Crystals that contain arsenic: band gap, density and volume per atom

The table below lists band gap, density and volume per atom for 7 crystals that contain arsenic, all calculated with PBEsol+D3(BJ) in GPAW 26.7.0.

| crystal | band gap (eV) | density (g/cm³) | volume per atom (Å³) |
|---|---|---|---|
| ZnSiAsP (P3m1) | 0.0 | 4.202 | 19.69 |
| GaAlAs2 (Pmc2_1) | 1.1 | 4.577 | 22.36 |
| GaAs (zinc blende) | 0.6 | 5.364 | 22.39 |
| Ga2In2SbAs2P (Pmm2) | 0.0 | 5.496 | 25.37 |
| Ga3Sb2As (P-4m2) | 0.2 | 5.659 | 25.80 |
| In3SbAsP (P3m1) | 0.0 | 5.620 | 28.17 |
| In2SbAs (P-4m2) | 0.0 | 5.880 | 30.10 |

- The largest volume per atom in the table belongs to In2SbAs at 30.10 Å³, and the smallest to ZnSiAsP at 19.69 Å³.
- By and large, the volume per atom is larger for crystals whose density is higher.
- Compare Ga3Sb2As with In3SbAsP: Ga3Sb2As has the higher density, 5.659 g/cm³ against 5.620 g/cm³, while its volume per atom of 25.80 Å³ is smaller than the 28.17 Å³ of In3SbAsP.
- The relation used throughout is simple: divide the mean atomic mass (in u) by the volume per atom (in Å³) and multiply by 1.6605 to get the density in g/cm³.
- Averaged over the 4 crystals that contain antimony, the volume per atom is 27.36 Å³, compared with 21.48 Å³ for the rest.

As with any calculation of this kind, it is not clear from these results whether all of these crystals can be made. Some have never been made.